Here we compare 15 crystals that contain phosphorus. For each one the table gives the longitudinal speed of sound, Debye temperature and Young's modulus. The values come from PBEsol calculations in the unnamed plane-wave code.

| crystal | structure | longitudinal speed of sound (km/s) | elastic Debye temperature (K) | Young's modulus (GPa) |
|---|---|---|---|---|
| CuBiPCl | Pmn2_1 | 3.366 | 208 | 52 |
| Th2AsP | P4/mmm | 4.088 | 254 | 128 |
| AlGa2In3Sb4P2 | C2 | 4.203 | 253 | 72 |
| In3AsP2 | Cc | 4.516 | 273 | 78 |
| Na4Mg4SbP3 | Cm | 4.676 | 302 | 39 |
| Ca3GeP | Pm-3m | 5.278 | 325 | 58 |
| Ga7As3P4 | R3 | 5.522 | 385 | 121 |
| AlGaIn2P4 | Cm | 5.579 | 363 | 101 |
| ScAlInBP4 | Cm | 5.812 | 391 | 92 |
| Ga5AsP4 | Cm | 5.822 | 410 | 127 |
| Ta4NbP5 | P-6m2 | 6.081 | 468 | 323 |
| Al3AsP2 | Imm2 | 7.019 | 469 | 111 |
| Al5InP6 | C222 | 7.032 | 466 | 110 |
| ZrTiCo2P2 | P-4m2 | 7.159 | 545 | 253 |
| Mn2P | I4/mcm | 7.371 | 565 | 272 |

At the top of the longitudinal speed of sound scale stands Mn2P, with 7.371 km/s. At the bottom stands CuBiPCl, with 3.366 km/s. Crystals with a higher Debye temperature mostly have a higher longitudinal speed of sound as well. An exception is Th2AsP against AlGa2In3Sb4P2. Its Debye temperature is higher (254 K against 253 K), yet its longitudinal speed of sound is lower (4.088 km/s against 4.203 km/s).